For 6 crystals of space group P-4m2, we calculated the volume per atom and effective electron mass using r2SCAN+D3(BJ) as implemented in the unnamed code, and the results are collected here. Mean atomic masses are taken from the chemical formulas rather than from the calculations.

```
crystal,mean atomic mass (u),volume per atom (Å³),electron mass (mₑ)
CdCl2,61.10,28.0,0.37
Zr3HfSe8,90.33,23.7,0.54
Zn2SeS,60.45,20.8,0.17
Zr3HfS8,59.05,20.4,0.23
AlGa7P8,47.68,20.0,0.33
Zr3HfO8,48.35,11.1,0.90
```

Among these crystals, CdCl2 has the largest volume per atom (28.0 Å³) and Zr3HfO8 the smallest (11.1 Å³). The mean atomic mass and the volume per atom broadly rise together: where the mean atomic mass is higher, the volume per atom is mostly larger. For Zr3HfSe8 and CdCl2 the pattern is reversed: Zr3HfSe8 leads in mean atomic mass (90.33 u against 61.10 u), yet its volume per atom is smaller (23.7 Å³ against 28.0 Å³). The volume per atom grows steadily as one element is replaced by the next heavier one in its group (Zr3HfO8 11.1 Å³, Zr3HfS8 20.4 Å³, Zr3HfSe8 23.7 Å³).